### Calculated values of density of states near the Fermi level and defect formation energy: point defects in crystals that contain silicon

For each of the 7 point defects in crystals that contain silicon below, the density of states near the Fermi level and defect formation energy were calculated with PBE, using GPAW.

```
crystal,crystal structure,defect,DOS within 0.4 eV of the Fermi level (states/eV per atom),defect formation energy (eV)
ZrVSi,P4/nmm,"Si vacancy, cell of 23 atoms",0.741,4.16
ZrSi,Cmcm,"Zr vacancy, cell of 23 atoms",0.425,3.81
CuSi2P3,P3m1,"P vacancy (next to 1 Cu and 3 Si), cell of 23 atoms",0.302,1.00
NiSi2,fluorite,"Si vacancy, cell of 23 atoms",0.295,0.80
SiGeSn2,R3m,"Ge vacancy, cell of 27 atoms",0.278,0.02
Si3GeSn2C4,Cm,"Ge-on-Sn antisite (next to 3 C and 1 Ge), cell of 30 atoms",0.141,-0.50
Si2GeC,R3m,"C-on-Ge antisite (site 1 of 2), cell of 32 atoms",0.194,-1.38
```

Where the defect formation energy is higher, the density of states near the Fermi level is usually higher too, although the relation is not strict. The tendency does not hold for the Ge-on-Sn antisite in Si3GeSn2C4 and the C-on-Ge antisite in Si2GeC. Although the Ge-on-Sn antisite in Si3GeSn2C4 has a higher defect formation energy (-0.50 eV, against -1.38 eV for the C-on-Ge antisite in Si2GeC), its density of states near the Fermi level of 0.141 states/eV per atom is lower than the 0.194 states/eV per atom of the C-on-Ge antisite in Si2GeC. Crystals that contain germanium, of which there are 3, have a mean density of states near the Fermi level of 0.204 states/eV per atom. The rest average 0.441 states/eV per atom. All defects are taken as neutral. Their energies refer to exchange of atoms with the pure elements.